Table of density of states near the Fermi level and Fermi velocity for crystals of three elements

The density of states near the Fermi level and Fermi velocity in this table belong to 9 crystals of three elements and result from calculations with PBE+D3 in GPAW. The structures come from an earlier relaxation with PBEsol, not with the method used here. The mean atomic mass is not a result of the calculations. It follows directly from the formula.

```
crystal  structure  mean atomic mass (u)  DOS within 0.2 eV of the Fermi level (states/eV per atom)  mean Fermi velocity (×10⁵ m/s)
Li2AuSn      F-43m                 82.39                                                        0.2                           11.10
CdAuSn2      P-3m1                136.70                                                        0.4                            8.42
MgIn2Sb         Cm                 93.93                                                        0.3                            8.12
Cu2PSe        R-3m                 59.26                                                        0.5                            7.24
TlAuP2         R3m                115.82                                                        0.6                            5.91
GePb2C         R3m                124.76                                                        0.3                            5.60
SrZn2Ag     P4/mmm                 81.56                                                        0.5                            5.20
CdCuS2        P3m1                 60.02                                                        0.5                            3.60
LiCuO2        P3m1                 25.62                                                        1.1                            1.28
```

Of all entries, Li2AuSn shows the highest Fermi velocity (11.10 ×10⁵ m/s) and LiCuO2 the lowest (1.28 ×10⁵ m/s). Sort the table by density of states near the Fermi level, and the Fermi velocity mostly decreases along it. Cu2PSe and GePb2C go against the tendency. The density of states near the Fermi level of Cu2PSe is higher (0.5 states/eV per atom, compared with 0.3 states/eV per atom), and still its Fermi velocity is higher: 7.24 ×10⁵ m/s compared with 5.60 ×10⁵ m/s. If you average the Fermi velocity over the 3 crystals that contain copper, you get 4.04 ×10⁵ m/s. For the remaining crystals you get 7.39 ×10⁵ m/s.